**Crystals of four elements: maximum atomic spin moment and formation energy**

The table lists the maximum atomic spin moment and formation energy of 17 crystals of four elements, as calculated with PBE+U in VASP. The mean atomic mass is not a calculated result but follows from the formula.

<table>
<tr><th>crystal</th><th>structure</th><th>max. spin moment of an atom (μB)</th><th>mean atomic mass (u)</th><th>formation energy (eV/atom)</th></tr>
<tr><td>Y2CrSbO7</td><td>Imma</td><td>3.0</td><td>42</td><td>-3.053</td></tr>
<tr><td>Li2CoSi2O6</td><td>C2/c</td><td>2.7</td><td>20</td><td>-2.682</td></tr>
<tr><td>Ni2Pb2OF6</td><td>Fd-3m</td><td>1.8</td><td>60</td><td>-2.241</td></tr>
<tr><td>Rb2VCuO4</td><td>Cmc2_1</td><td>0.0</td><td>44</td><td>-1.988</td></tr>
<tr><td>Sr3V2CoO9</td><td>P-3m1</td><td>2.7</td><td>38</td><td>-2.708</td></tr>
<tr><td>V2CoCu3O6</td><td>C2</td><td>2.7</td><td>37</td><td>-1.632</td></tr>
<tr><td>CsNiHgF6</td><td>Imma</td><td>2.3</td><td>56</td><td>-2.164</td></tr>
<tr><td>BaScNiF7</td><td>C2/c</td><td>1.8</td><td>37</td><td>-3.638</td></tr>
<tr><td>Ba2MnCr2O8</td><td>C2/m</td><td>3.2</td><td>43</td><td>-2.422</td></tr>
<tr><td>EuZrB2O6</td><td>R-3c</td><td>6.7</td><td>36</td><td>-3.347</td></tr>
<tr><td>Lu2CrFeO6</td><td>P2_1/c</td><td>4.3</td><td>55</td><td>-3.081</td></tr>
<tr><td>Na4VCuO5</td><td>Cmcm</td><td>1.0</td><td>26</td><td>-1.872</td></tr>
<tr><td>VNi2SbO6</td><td>R3</td><td>1.9</td><td>39</td><td>-1.825</td></tr>
<tr><td>Ca4Mn2Fe7O17</td><td>P1</td><td>4.3</td><td>31</td><td>-2.179</td></tr>
<tr><td>Gd2Ga2Fe15C3</td><td>R-3m</td><td>7.0</td><td>60</td><td>-0.117</td></tr>
<tr><td>VSnOF5</td><td>C2/m</td><td>1.0</td><td>35</td><td>-2.776</td></tr>
<tr><td>V2MnO3F3</td><td>Pmn2_1</td><td>4.5</td><td>29</td><td>-2.702</td></tr>
</table>

The formation energy of Gd2Ga2Fe15C3, -0.117 eV/atom, is the highest value in the table. At the other end, -3.638 eV/atom is obtained for BaScNiF7. Between formation energy and mean atomic mass, no clear connection can be made out for these crystals. For Li2CoSi2O6 and Sr3V2CoO9, almost equal values of formation energy are found, -2.682 eV/atom and -2.708 eV/atom, while the mean atomic mass differs clearly: 20 u against 38 u. The mean formation energy is -1.792 eV/atom for the 3 crystals that contain iron and -2.504 eV/atom for all others.